For 10 crystals of space group Immm, the band gaps were computed at the HSE06 level with the unnamed code. The values are given in the table. All calculations used structures previously relaxed with PBEsol. The column for mean atomic mass followed from the composition alone and did not depend on the calculations.

| crystal | mean atomic mass (u) | band gap (eV) |
|---|---|---|
| Ge3Se2S | 68.0 | 0.000 |
| Zr4CrN5 | 48.7 | 0.000 |
| Sc3Ga2N5 | 34.4 | 2.128 |
| Sc3Al2N5 | 25.9 | 1.650 |
| NaLiCr2F8 | 23.8 | 5.061 |
| Sc2AlN3 | 26.5 | 1.568 |
| Hf2TiSe6 | 97.6 | 0.000 |
| TaNbP2O8 | 38.6 | 0.000 |
| Cu2Ag | 78.3 | 0.000 |
| Sc3In2N5 | 43.5 | 2.303 |

- In the series Sc3Al2N5 1.650 eV, Sc3Ga2N5 2.128 eV, Sc3In2N5 2.303 eV, where only one element changed down its group, the band gap grew with each step.
- The mean atomic mass tended to fall as the band gap rose.
- One deviation concerned Sc3In2N5 and Sc2AlN3. Although Sc3In2N5 had the larger band gap, with 2.303 eV against 1.568 eV, its mean atomic mass (43.5 u) was higher than that of Sc2AlN3 (26.5 u).